The table holds 11 films with (10-10) faces. It lists their work function, surface energy and maximum atomic spin moment. GPAW was used to compute these with PBE.

```
crystal	crystal structure	film	work function (eV)	surface energy (J/m²)	max. spin moment of an atom (μB)
ZnCo(10-10)	NiAs type	6.8 Å	4.478	1.2	1.5
CoRh(10-10)	NiAs type	4.6 Å	4.898	1.9	1.9
MnNiTe2(10-10)	P-3m1	10.5 Å	4.686	0.4	3.7
FeGe(10-10)	P6/mmm	14.3 Å	4.386	1.4	2.1
Ni(10-10)	hcp	12.9 Å	4.931	2.0	0.8
MnFeTe2(10-10)	P-3m1	7.2 Å	4.494	0.5	3.5
CrSe(10-10)	NiAs type	13.1 Å	4.585	0.5	3.4
CoCu(10-10)	P-3m1	8.7 Å	4.741	1.8	1.8
NiPt(10-10)	R-3m	6.3 Å	5.294	1.9	0.9
TiCrSe2(10-10)	P-3m1	9.5 Å	4.332	0.5	3.4
Fe2Ni(10-10)	P-3m1	7.0 Å	4.716	2.1	2.8
```

Crystals with a higher surface energy mostly have a smaller maximum atomic spin moment. This is a tendency, not a strict rule. An exception: Fe2Ni(10-10) has a surface energy of 2.1 J/m², above the 1.2 J/m² of ZnCo(10-10). Its maximum atomic spin moment, 2.8 μB, is larger than the 1.5 μB of ZnCo(10-10).